Crystals of four elements and their calculated minimum direct gap, mean nearest-neighbour distance and formation energy

All minimum direct gap, mean nearest-neighbour distance and formation energy values for the 11 crystals of four elements below were calculated in GPAW at the PBE level.

```
crystal             minimum direct gap (eV)  mean nearest-neighbour distance (Å)  formation energy (eV/atom)
YTaSi2O8 (I-4m2)                      3.506                               1.7383                     −2.8980
BaLaInO4 (I4mm)                       3.406                               2.2333                     −2.4374
CaTi2PbO6 (Pmm2)                      2.910                               1.9721                     −2.7018
NaBiCl2F2 (P4mm)                      2.722                               2.5761                     −1.8712
Ba2HfTiO6 (Fm-3m)                     2.398                               2.1988                     −3.1823
Cs2CuAsCl6 (Fm-3m)                    1.410                               2.7787                     −1.2128
LiIn2AgS4 (I-4)                       1.237                               2.4916                     −0.7059
CaHgPbSe3 (P-6)                       0.668                               2.8848                     −0.5006
AlGaCu2Se4 (I-4)                      0.379                               2.4420                     −0.5567
MgCdHg2Te4 (Pmm2)                     0.270                               2.8419                     −0.4265
ScTaPb2S6 (Fm-3m)                     0.181                               2.6317                     −0.8006
```

There is a general tendency for the minimum direct gap to be smaller in crystals whose formation energy is higher. BaLaInO4 and Ba2HfTiO6 go against this: BaLaInO4 has the higher formation energy of the two (−2.4374 eV/atom against −3.1823 eV/atom), yet its minimum direct gap is larger (3.406 eV against 2.398 eV). The minimum direct gap is largest for YTaSi2O8, at 3.506 eV, and smallest for ScTaPb2S6, at 0.181 eV.